Calculated maximum shift of a host atom, defect formation energy and gap between filled and empty levels for point defects in crystals that contain tin

This table covers 14 point defects in crystals that contain tin. It shows maximum shift of a host atom, defect formation energy and gap between filled and empty levels. These were computed with PBEsol, using the unnamed plane-wave code.

\begin{tabular}{lrrrrr}
\hline
crystal & crystal structure & defect & max. shift of a host atom (Å) & defect formation energy (eV) & gap between filled and empty levels (eV) \\
\hline
ZrHfSnSe6 & – & Hf-on-Zr antisite, sheet, cell of 36 atoms & 0.02 & 0.0 & 0.081 \\
Sn3N4 & P31c & N vacancy (site 3 of 4), cell of 27 atoms & 0.11 & 1.2 & 0.000 \\
SiGeSn2O8 & P2/m & O vacancy (next to 1 Ge and 2 Sn), cell of 47 atoms & 0.17 & 3.6 & 1.595 \\
PtSnTeSe2S & – & Se-on-Pt antisite, sheet, cell of 36 atoms & 0.20 & 1.6 & 1.026 \\
Sn3Pb3Te2SeS3 & Cm & S vacancy (site 1 of 2), cell of 35 atoms & 0.22 & 2.0 & 0.071 \\
SnSiO4 & C222\_1 & Cu interstitial, cell of 25 atoms & 0.25 & 1.8 & 0.000 \\
Si6Ge3Sn2C & P1 & C-on-Ge antisite (next to 1 C), cell of 36 atoms & 0.44 & 2.6 & 0.000 \\
SiGeSnN4 & Pm & Si-on-Sn antisite (site 1 of 2), cell of 28 atoms & 0.44 & -4.0 & 1.833 \\
Si3SnO8 & C2/m & O vacancy (next to 2 Si and 1 Sn), cell of 47 atoms & 0.45 & 4.7 & 3.236 \\
Si6GeSnO16 & C2 & O vacancy (site 4 of 8), cell of 23 atoms & 0.50 & 3.4 & 4.461 \\
SnC & P6\_3mc & Sn-on-C antisite (site 1 of 3), cell of 48 atoms & 0.54 & 4.6 & 0.000 \\
Sn2SeS3 & – & Se vacancy, sheet, cell of 35 atoms & 0.58 & 1.4 & 0.633 \\
Si14SnC & P-42m & Si vacancy (site 3 of 5), cell of 31 atoms & 0.63 & 2.8 & 0.000 \\
Cd2SnO4 & Pbam & Sn interstitial, cell of 29 atoms & 2.21 & 4.9 & 0.000 \\
\hline
\end{tabular}

In this table, maximum shift of a host atom and gap between filled and empty levels show no clear relation. Consider the 4 crystals that contain germanium. On average their gap between filled and empty levels is 1.972 eV. The remaining crystals average 0.505 eV.

All defects here are neutral. The energies refer to exchanging atoms with the pure elements.